### Density of states near the Fermi level and maximum shift of a host atom for a set of point defects in crystals that contain aluminium

The table below lists the density of states near the Fermi level and maximum shift of a host atom of 15 point defects in crystals that contain aluminium, all calculated with PBEsol in VASP.

```
crystal      crystal structure                                                                                  defect  DOS within 0.4 eV of the Fermi level (states/eV per atom)  max. shift of a host atom (Å)
AlPd6BBi                   P-6                                                        B interstitial, cell of 28 atoms                                                       0.28                          0.784
CaAl9CoAu                P-6m2                                                       Co interstitial, cell of 25 atoms                                                       0.33                          0.715
AlGa3PN3                  P3m1                                               N vacancy (site 3 of 3), cell of 31 atoms                                                       0.12                          0.499
AlInSbAs                   R3m                                                     In-on-As antisite, cell of 28 atoms                                                       0.43                          0.349
Al8Si3C3                  C2/m                                              Al vacancy (site 1 of 4), cell of 27 atoms                                                       0.22                          0.340
AlSb                        P1                                       Al-on-Sb antisite (site 1 of 5), cell of 30 atoms                                                       0.47                          0.269
AlInSbN                   P3m1                                                     Al-on-Sb antisite, cell of 36 atoms                                                       0.24                          0.217
Zr3Hf3Al2N2               Amm2                                      Al-on-Hf antisite (14-fold site), cell of 30 atoms                                                       0.55                          0.161
AlInPt                   I-4m2            Pt-on-In antisite, +3.6% biaxial strain in the (001) plane, cell of 24 atoms                                                       0.40                          0.139
Al3Pd2                    C2/m  Al vacancy (11-fold site), −1.5% biaxial strain in the (11-20) plane, cell of 29 atoms                                                       0.30                          0.131
Ti2AlMo                Heusler                                                            Al vacancy, cell of 31 atoms                                                       0.81                          0.129
Hf4Al2CN                 P-3m1                                              Hf vacancy (next to 3 N), cell of 31 atoms                                                       0.35                          0.103
YAlNi                    P-62m                                                     Ni-on-Al antisite, cell of 27 atoms                                                       0.73                          0.086
VAl                    WC type                                                      Al-on-V antisite, cell of 36 atoms                                                       0.79                          0.057
Ti2AlN                P6_3/mmc                                                             N vacancy, cell of 31 atoms                                                       0.55                          0.056
```

Of all the crystals here, the Al vacancy in Ti2AlMo has the highest density of states near the Fermi level (0.81 states/eV per atom), while the N vacancy in AlGa3PN3 has the lowest (0.12 states/eV per atom). As a rule, though not without exceptions, the crystals whose maximum shift of a host atom is larger are those whose density of states near the Fermi level is lower.

Contrary to this tendency, the In-on-As antisite in AlInSbAs has a larger maximum shift of a host atom than the Al vacancy in Al3Pd2 (0.349 Å against 0.131 Å), while its density of states near the Fermi level is higher (0.43 states/eV per atom against 0.30 states/eV per atom). Another counterexample is found in the Al-on-Hf antisite in Zr3Hf3Al2N2 and the Hf vacancy in Hf4Al2CN, since the Al-on-Hf antisite in Zr3Hf3Al2N2 has the larger maximum shift of a host atom of the two (0.161 Å, compared with 0.103 Å for the Hf vacancy in Hf4Al2CN) and yet its density of states near the Fermi level, 0.55 states/eV per atom, is higher than the 0.35 states/eV per atom of the Hf vacancy in Hf4Al2CN. Compare the Al vacancy in Al3Pd2 and the Al vacancy in Ti2AlMo: their maximum shift of a host atom is almost the same (0.131 Å and 0.129 Å), but their density of states near the Fermi level clearly differs, 0.30 states/eV per atom against 0.81 states/eV per atom.